**Point defects in crystals that contain zinc: distance to the site's neighbours, change in volume per atom and substitution energy**

The table covers 8 point defects in crystals that contain zinc. Its columns give the distance to the site's neighbours, change in volume per atom and substitution energy, as calculated with PET-OMat-S in UPET.

<table>
<tr><th>crystal</th><th>crystal structure</th><th>defect</th><th>mean distance to neighbours (Å)</th><th>change in volume (%)</th><th>substitution energy (eV)</th></tr>
<tr><td>LiZnP</td><td>half-Heusler</td><td>Mg-doped, cell of 48 atoms</td><td>2.518</td><td>0.92</td><td>0.82</td></tr>
<tr><td>Zn2BeHgTe4</td><td>Pmm2</td><td>As-doped, cell of 32 atoms</td><td>2.436</td><td>-1.47</td><td>0.61</td></tr>
<tr><td>Mg3ZnO4</td><td>Pm-3m</td><td>Li-doped, cell of 64 atoms</td><td>2.168</td><td>-0.14</td><td>-1.31</td></tr>
<tr><td>Zn5SeS4</td><td>I-4</td><td>Al-doped, cell of 30 atoms</td><td>2.303</td><td>-0.12</td><td>0.15</td></tr>
<tr><td>ZnCd3Te3Se</td><td>R3m</td><td>Ga-doped, cell of 32 atoms</td><td>2.716</td><td>-0.52</td><td>0.51</td></tr>
<tr><td>ZnCu2GeSe4</td><td>I-42m</td><td>Hg-doped, cell of 32 atoms</td><td>2.667</td><td>3.10</td><td>0.73</td></tr>
<tr><td>ZnAg2GeSe4</td><td>I-4</td><td>Cl-doped, cell of 32 atoms</td><td>2.736</td><td>0.86</td><td>-0.26</td></tr>
<tr><td>Ba3Zn2Au2P4</td><td>P-3m1</td><td>Cu-doped, cell of 44 atoms</td><td>2.555</td><td>-0.55</td><td>0.60</td></tr>
</table>

No clear link between the change in volume per atom and the substitution energy appears in these data. The substitution energy of Mg-doped LiZnP is 0.82 eV. This is the highest value in the table. The substitution energy of Li-doped Mg3ZnO4 is the lowest, at -1.31 eV.

The energies refer to neutral defects, with atoms exchanged with the pure elements.